### Mean nearest-neighbour distance and surface energy of films that contain indium

In this experiment 18 films that contain indium were calculated with PET-OMat-S+D3(BJ) in UPET, and their mean nearest-neighbour distance and surface energy are set out below.

| crystal | crystal structure | film | mean nearest-neighbour distance (Å) | surface energy (J/m²) |
|---|---|---|---|---|
| GaInSb2(11-20) | R3m | 6.7 Å | 2.71 | 0.577 |
| InAlSb2(11-20) | R3m | 11.2 Å | 2.70 | 0.611 |
| AlGaInSb3(010) | Imm2 | 8.9 Å | 2.70 | 0.631 |
| Al2Ga2InSb5(11-20) | R3m | 6.6 Å | 2.69 | 0.660 |
| InAgSe2(110) | I-42d | 8.6 Å | 2.58 | 0.457 |
| GaInBiAs(11-20) | R3m | 4.5 Å | 2.57 | 0.487 |
| Al2InSb2As(010) | Cm | 8.7 Å | 2.56 | 0.684 |
| GaIn4AsP4(010) | Cm | 8.2 Å | 2.48 | 0.773 |
| AlIn3P4(11-20) | P3m1 | 10.2 Å | 2.46 | 0.773 |
| AlInAsP(11-20) | R3m | 6.1 Å | 2.43 | 0.812 |
| YSc3InN5(110) | I4mm | 9.2 Å | 2.22 | 1.368 |
| ScGaInN3(11-20) | P3m1 | 7.9 Å | 2.12 | 2.287 |
| Sc2InN3(10-10) | P-3m1 | 8.4 Å | 2.10 | 3.191 |
| ScAlIn2N4(010) | Cm | 5.2 Å | 1.96 | 1.769 |
| GaInN2(100) | Pmn2_1 | 5.1 Å | 1.95 | 1.688 |
| AlGa2In3N6(10-10) | P31m | 5.1 Å | 1.94 | 1.631 |
| Sc2Al3InN6(10-10) | P31m | 4.9 Å | 1.91 | 1.901 |
| InCuO2(10-10) | R-3m | 5.7 Å | 1.87 | 1.456 |

Sorting the table by surface energy shows the mean nearest-neighbour distance decreasing for the most part. An exception is ScGaInN3(11-20): its surface energy is higher than that of InCuO2(10-10) (2.287 J/m² against 1.456 J/m²), yet its mean nearest-neighbour distance is larger (2.12 Å against 1.87 Å). For the 7 crystals that contain nitrogen, the mean surface energy comes to 1.976 J/m². The remaining crystals average 0.720 J/m².